**The volume per atom and Young's modulus of crystals that contain aluminium from calculations**

In this section we compare 19 crystals that contain aluminium. With PET-OMAD-S in UPET 0.3.1, we calculate their volume per atom and Young's modulus, which the table lists.

```
crystal	structure	volume per atom (Å³)	Young's modulus (GPa)
AlHgBiTe4	I-4	33.89	16.9
Al2InBSb4	Pmm2	26.98	69.4
ScAlBi2	R-3m	25.96	57.5
Al2In2SbP3	Amm2	24.80	77.1
AlGaIn2As3P	Cm	24.70	78.2
BaAl2Ga2	Cmm2	22.25	68.0
AlGa7As5P3	Pm	21.73	99.2
Al2AsP	P3m1	21.64	96.9
Al3Ga2AsP4	R3m	20.80	105.8
Mg2Al3InS8	R-3m	19.53	79.7
Al3Ag	Cmmm	16.28	81.5
Al7Ga	P4/mmm	16.25	79.3
Zn3Al2Pt3	R3m	15.74	55.1
AlB2AsP2	P3m1	15.01	166.7
TaAl7CuW2	Cm	14.84	224.9
Al2RhRu	P4/mmm	13.10	274.1
Al3Rh2Ru	P-3m1	13.07	281.5
YAlGaN3	Cm	12.72	175.4
Y2ScAlN4	P2/m	12.05	271.7
```

Most crystals follow one pattern here: the higher the Young's modulus, the smaller the volume per atom. AlGa7As5P3 does not follow this trend. Its Young's modulus is higher than that of Zn3Al2Pt3 (99.2 GPa against 55.1 GPa), but its volume per atom is larger (21.73 Å³ against 15.74 Å³). The Young's modulus ranges from 16.9 GPa for AlHgBiTe4 up to 281.5 GPa for Al3Rh2Ru.